## Crystals that contain tin, calculated mean nearest-neighbour distance and density

The 8 crystals that contain tin in the table come with their mean nearest-neighbour distance and density. These are LDA results from CP2K. The mean atomic mass is not a calculated result. It follows from the formula.

```
crystal	mean atomic mass (u)	mean nearest-neighbour distance (Å)	density (g/cm³)
SnBiSbTe4 (I-4m2)	137.1	3.055	6.9
CdSnSbI (Pmmn)	119.9	3.040	6.8
PbSnS2 (P4/mmm)	97.5	2.875	6.8
SiGe2Sn3 (Imm2)	88.2	2.550	5.5
Si3Ge3Sn2 (Pm)	67.4	2.424	4.8
GeSn4C3 (P3m1)	72.9	2.204	6.8
SnO2 (P6_3mc)	50.2	2.081	6.8
MoSnO5 (Amm2)	42.1	1.882	5.1
```

The mean atomic mass tends to follow the mean nearest-neighbour distance. Higher values of one mostly come with higher values of the other. Si3Ge3Sn2 breaks the pattern when set beside GeSn4C3. Its mean nearest-neighbour distance is larger (2.424 Å against 2.204 Å). Its mean atomic mass, however, is lower (67.4 u against 72.9 u). The largest mean nearest-neighbour distance in the table belongs to SnBiSbTe4, at 3.055 Å. The smallest belongs to MoSnO5, at 1.882 Å.